## Crystals with the wurtzite structure: calculated minimum direct gap, maximum zone-centre phonon frequency without LO shift and lattice parameter c

Calculations with CP2K 2026.2 at the revPBE+D3(BJ) level supply the minimum direct gap, maximum zone-centre phonon frequency without LO shift and lattice parameter c of the 7 crystals with the wurtzite structure assembled in the table.

| crystal | minimum direct gap (eV) | max. phonon at Γ, no LO shift (cm⁻¹) | c (Å) |
|---|---|---|---|
| AlSb | 1.14 | 335.21 | 7.105 |
| ZnSe | 1.46 | 230.89 | 6.549 |
| GaN | 1.87 | 681.81 | 5.213 |
| ZnS | 2.35 | 349.48 | 6.218 |
| BAs | 2.41 | 726.57 | 5.517 |
| BP | 2.81 | 846.54 | 5.206 |
| BN | 8.36 | 1134.25 | 4.189 |

In most of these crystals a higher maximum zone-centre phonon frequency without LO shift is matched by a smaller lattice parameter c, although this holds as a tendency rather than a rule. A counterexample is provided by AlSb, whose maximum zone-centre phonon frequency without LO shift is higher than that of ZnSe (335.21 cm⁻¹ against 230.89 cm⁻¹) while its lattice parameter c is larger (7.105 Å against 6.549 Å). For the 3 crystals that contain boron, the mean maximum zone-centre phonon frequency without LO shift comes to 902.45 cm⁻¹, and for the remaining crystals to 399.35 cm⁻¹. In the sequence BN 1134.25 cm⁻¹, BP 846.54 cm⁻¹, BAs 726.57 cm⁻¹, which differs only in one element taken from successive rows of a group, the maximum zone-centre phonon frequency without LO shift decreases monotonically. The maximum zone-centre phonon frequency without LO shift spans the range from 230.89 cm⁻¹ for ZnSe to 1134.25 cm⁻¹ for BN.